The shear modulus, Debye temperature, lattice parameter a and longitudinal speed of sound given here for 14 crystals of space group I2_12_12_1 are calculated values (PBEsol, VASP 6.6.1).

```
crystal,shear modulus (GPa),elastic Debye temperature (K),a (Å),longitudinal speed of sound (km/s)
AlGaAsP,45,403.5,5.564,5.94
InAgTeSe,14,166.3,6.218,3.36
AlGaBiAs,30,248.7,6.011,4.00
ZnSiBiSb,25,219.5,6.091,3.70
MgGeSbAs,20,237.4,6.100,4.15
AsNO,25,342.1,4.858,4.35
SiSn,37,314.4,5.964,4.93
Na2MgSeS,11,248.7,6.315,4.19
CdSiSbAs,27,250.8,6.032,4.22
SiGe,56,450.4,5.543,6.31
SiC,117,921.0,4.322,10.64
CuBSeS,57,449.7,4.982,6.09
MgSiAsP,29,372.5,5.788,6.00
CdAsP,24,248.3,4.557,3.93
```

With some exceptions, the crystals with a higher Debye temperature are also those with a higher longitudinal speed of sound. An exception is AlGaAsP: its Debye temperature is higher than that of MgSiAsP (403.5 K against 372.5 K), yet its longitudinal speed of sound is lower (5.94 km/s against 6.00 km/s). The highest longitudinal speed of sound in the table is found for SiC, with 10.64 km/s. The lowest longitudinal speed of sound is that of InAgTeSe, with 3.36 km/s.